**Results for films that contain sulfur: ionisation energy, electron affinity and minimum direct gap**

Calculations with PW91 in GPAW 26.7.0 were carried out for 10 films that contain sulfur. The table gives the resulting ionisation energy, electron affinity and minimum direct gap. The atomic positions and cell parameters were fixed at the result of a preceding relaxation with PBEsol.

```
crystal         crystal structure                    film  ionisation energy (eV)  electron affinity (eV)  minimum direct gap (eV)
Li3PS4(100)                 I-42m                   5.5 Å                    5.73                   2.998                      2.7
ZnHgSeS(11-20)               P3m1                   4.0 Å                    5.90                   3.609                      2.3
Zn2SeS(11-20)                 R3m                   5.8 Å                    5.85                   3.654                      2.2
Ti2SO3(001)                     –   9 Å, S at the surface                    7.22                   5.223                      2.2
Be3Te2S(110)                    –  12 Å, S at the surface                    5.13                   3.539                      1.9
CdS(110)              zinc blende                   6.2 Å                    5.90                   4.139                      1.8
Ti4SO7(100)                     –  12 Å, S at the surface                    6.93                   5.548                      1.7
AlGa2InS6(010)                 Cm                   3.7 Å                    5.46                   3.944                      1.5
Cs2S3(100)                 Cmc2_1                  15.1 Å                    4.31                   2.841                      1.5
Pb2SeS(110)                P4/mmm                  12.0 Å                    4.39                   3.450                      0.9
```

As a rule, the crystals whose electron affinity is larger are also those whose ionisation energy is higher. The tendency is not without exceptions. The tendency does not hold for Be3Te2S(110) and Li3PS4(100): with 3.539 eV the electron affinity of Be3Te2S(110) is larger than the 2.998 eV of Li3PS4(100), while the ionisation energy of Be3Te2S(110), 5.13 eV, is lower than that of Li3PS4(100), 5.73 eV. Of the crystals in the table, Ti4SO7(100) has the largest electron affinity at 5.548 eV, and Cs2S3(100) the smallest at 2.841 eV.